The table lists the band gap and elastic constant C44 of 8 crystals that contain bromine, calculated with AM05 in SIESTA.

| crystal | structure | band gap (eV) | C44 (GPa) |
|---|---|---|---|
| NaCaLaBr6 | P312 | 3.70 | 12.9 |
| KLaBrN | R3m | 2.19 | 18.2 |
| AgBr | zinc blende | 1.35 | 7.1 |
| RbAu3PBr | P3m1 | 0.21 | 11.9 |
| Rb2Au6P2IBr | P3m1 | 0.19 | 11.0 |
| CuBr | zinc blende | 0.96 | 16.5 |
| KGeI2Br | P4/mmm | 0.22 | 7.8 |
| KBaI2Br | P4/mmm | 3.57 | 1.3 |

Knowing the elastic constant C44 of a crystal here says little about its band gap. The 3 crystals that contain iodine have a mean elastic constant C44 of 6.7 GPa, the others one of 13.3 GPa. With AM05, calculated band gaps tend to fall below the measured values.